**The calculated gap between filled and empty levels and maximum atomic spin moment of a set of point defects in crystals that contain copper**

The table brings together 9 point defects in crystals that contain copper and their gap between filled and empty levels and maximum atomic spin moment, every figure the result of a calculation with HISS, run in the unnamed plane-wave code. Each structure had first been relaxed with r2SCAN, a separate method from that used for the calculations themselves.

```json
[
  {"crystal": "Cu2ZnSnS4", "crystal structure": "I-4", "defect": "W-doped, cell of 32 atoms", "gap between filled and empty levels (eV)": 1.56, "max. spin moment of an atom (μB)": 1.25},
  {"crystal": "CuSbS2", "crystal structure": "Pnma", "defect": "Mn-doped, cell of 32 atoms", "gap between filled and empty levels (eV)": 0.00, "max. spin moment of an atom (μB)": 4.41},
  {"crystal": "Mg2InCuS4", "crystal structure": "I-42m", "defect": "Bi-doped, cell of 32 atoms", "gap between filled and empty levels (eV)": 0.00, "max. spin moment of an atom (μB)": 0.28},
  {"crystal": "Cu2AgAsS4", "crystal structure": "I-42m", "defect": "S-on-As antisite, cell of 40 atoms", "gap between filled and empty levels (eV)": 0.89, "max. spin moment of an atom (μB)": 0.15},
  {"crystal": "Cu2ZnSnSe4", "crystal structure": "I-42m", "defect": "Mo-doped, cell of 40 atoms", "gap between filled and empty levels (eV)": 1.40, "max. spin moment of an atom (μB)": 1.64},
  {"crystal": "CuScO2", "crystal structure": "P6_3/mmc", "defect": "middle pair of P dopants, cell of 32 atoms", "gap between filled and empty levels (eV)": 0.64, "max. spin moment of an atom (μB)": 0.30},
  {"crystal": "Nb2Cu3O8", "crystal structure": "P-1", "defect": "W-doped, cell of 26 atoms", "gap between filled and empty levels (eV)": 0.00, "max. spin moment of an atom (μB)": 0.79},
  {"crystal": "CuGeF6", "crystal structure": "P-1", "defect": "F vacancy (site 2 of 3), cell of 31 atoms", "gap between filled and empty levels (eV)": 0.25, "max. spin moment of an atom (μB)": 0.87},
  {"crystal": "CuPN2", "crystal structure": "I-42d", "defect": "5% Ge", "gap between filled and empty levels (eV)": 1.14, "max. spin moment of an atom (μB)": 0.16}
]
```

The gap between filled and empty levels and the maximum atomic spin moment show no clear relation to each other here.